For 7 crystals that contain hafnium I calculated the formation energy and Fermi velocity with LDA, using GPAW, and collected the results in the table below. Keep in mind that the mean atomic mass comes from the formula, not from the calculations.

```
crystal	structure	formation energy (eV/atom)	mean atomic mass (u)	mean Fermi velocity (×10⁵ m/s)
HfTiGe2	Amm2	-0.54	92.9	3.90
HfCrN2	P-6m2	-1.15	64.6	1.68
HfNbN2	P3m1	-1.30	74.9	2.62
HfTe2	CdI2 type	-0.83	144.6	5.61
HfWN2	P-6m2	-1.31	97.6	2.89
Hf2CN	P-3m1	-1.44	95.7	5.51
HfInCu2	Heusler	-0.24	105.1	7.40
```

On the whole, mean atomic mass and Fermi velocity rise together here. Where the mean atomic mass is higher, the Fermi velocity is usually higher as well. For HfTe2 and HfInCu2, the mean atomic mass is 144.6 u and 105.1 u, and the Fermi velocity is 5.61 ×10⁵ m/s and 7.40 ×10⁵ m/s. Here the crystal with the higher mean atomic mass has the lower Fermi velocity, against the tendency. The mean atomic mass hardly separates HfWN2 (97.6 u) from Hf2CN (95.7 u), but the Fermi velocity does: 2.89 ×10⁵ m/s for the first and 5.51 ×10⁵ m/s for the second.